The table lists the extinction coefficient at 589 nm, mean nearest-neighbour distance and density of 8 crystals that contain tin, calculated at the PBEsol level with VASP 6.6.1.

| crystal | extinction coefficient at 589 nm | mean nearest-neighbour distance (Å) | density (g/cm³) |
|---|---|---|---|
| Si5SnN8 (Pm) | 0.0 | 1.753 | 3.883 |
| CdSnP2 (P-4m2) | 0.8 | 2.534 | 4.852 |
| Mg2Ag4GeSnSe8 (C2) | 0.9 | 2.518 | 5.211 |
| ZnIn2SnSb4 (Pmm2) | 1.7 | 2.727 | 5.678 |
| Si3Sn3P8 (Pm) | 1.7 | 2.316 | 3.558 |
| MgSn2SeS2 (I4/mmm) | 2.0 | 2.691 | 4.894 |
| CdSnSe (Cmme) | 4.9 | 2.872 | 6.849 |
| AgAuSn8 (C222) | 5.9 | 2.860 | 8.363 |

The highest extinction coefficient at 589 nm in the table, 5.9, belongs to AgAuSn8, and the lowest, 0.0, to Si5SnN8. In general, the extinction coefficient at 589 nm is higher where the mean nearest-neighbour distance is larger, although the relation is not strict. One departure from the trend concerns CdSnP2 and Si3Sn3P8: the mean nearest-neighbour distance of CdSnP2 is larger (2.534 Å versus 2.316 Å), yet its extinction coefficient at 589 nm (0.8) is lower than that of Si3Sn3P8 (1.7).